**Calculated transverse speed of sound, volume per atom, Young's modulus and Poisson's ratio of crystals of space group Cm**

Below are calculated values of transverse speed of sound, volume per atom, Young's modulus and Poisson's ratio for 12 crystals of space group Cm. The calculations used PBE in the unnamed plane-wave code.

| crystal | transverse speed of sound (km/s) | volume per atom (Å³) | Young's modulus (GPa) | Poisson's ratio |
|---|---|---|---|---|
| ScAlGa4N6 | 4.1 | 12.0 | 216.3 | 0.2836 |
| Ca2Be4As3P | 3.7 | 17.3 | 122.1 | 0.2218 |
| W2MoN3 | 3.4 | 10.3 | 417.0 | 0.3071 |
| Al6SbAs3P2 | 3.4 | 23.5 | 96.9 | 0.2618 |
| ScAlIn2N4 | 3.3 | 14.2 | 153.6 | 0.3171 |
| Al2Ga4As3P3 | 3.3 | 22.2 | 109.0 | 0.2416 |
| AlInP2 | 3.3 | 23.4 | 97.5 | 0.2699 |
| AlGa3SbAs2P | 2.9 | 24.4 | 95.2 | 0.2371 |
| In6SbAs3P2 | 2.2 | 29.6 | 63.7 | 0.2828 |
| Sn4Se5S3 | 2.1 | 26.8 | 52.1 | 0.2388 |
| Sn4TeSe2S5 | 2.0 | 26.6 | 49.9 | 0.2528 |
| GePb4Te2Se3 | 1.2 | 31.3 | 28.4 | 0.3489 |

Sorting by Young's modulus roughly sorts by volume per atom in the opposite direction. The match is not exact. In6SbAs3P2 has a higher Young's modulus than Sn4TeSe2S5, at 63.7 GPa against 49.9 GPa. Yet its volume per atom is larger, at 29.6 Å³ against 26.6 Å³. The volume per atom is largest for GePb4Te2Se3, with 31.3 Å³. It is smallest for W2MoN3, with 10.3 Å³.